Calculated formation energy and density of crystals that contain silver

In the table that follows, 14 crystals that contain silver are listed together with their formation energy and density, as calculated with PBE in GPAW.

```
crystal            formation energy (eV/atom)  density (g/cm³)
AlCd2Ag (F-43m)                        0.1264             7.46
Ag3Pb (Fm-3m)                          0.0761            10.62
AlCu7Ag8 (P3m1)                        0.0666             9.03
AgAu (WC type)                        -0.0370            14.03
In2Ag9Au (Cmmm)                       -0.0479            10.41
AgAuPb4 (I422)                        -0.0568            11.67
Ni4CuAgSn2 (R-3m)                     -0.0842             9.46
MgAgSb (P4/nmm)                       -0.1404             6.20
ScAg (CsCl type)                      -0.2949             6.26
NbAg3S4 (P-43m)                       -0.5082             4.01
NaAgSe (P4/nmm)                       -0.6163             5.20
AlAgSe2 (I-42d)                       -0.6169             4.81
LiAg3Cl4 (P-43m)                      -0.8219             3.78
LaAgTeO (P3m1)                        -1.5041             6.16
```

A tendency is seen for the formation energy to increase with the density: crystals with a higher density mostly show a higher formation energy. An exception is provided by AgAuPb4 and AlCd2Ag. The density is higher for AgAuPb4, at 11.67 g/cm³ compared with 7.46 g/cm³, yet the formation energy of AgAuPb4 is lower, at -0.0568 eV/atom compared with 0.1264 eV/atom. Although ScAg and LaAgTeO hardly differ in the density, at 6.26 g/cm³ and 6.16 g/cm³, a clear difference is seen in the formation energy, at -0.2949 eV/atom and -1.5041 eV/atom. Of all entries, the formation energy of AlCd2Ag is the highest, with 0.1264 eV/atom. The formation energy of LaAgTeO is the lowest, with -1.5041 eV/atom.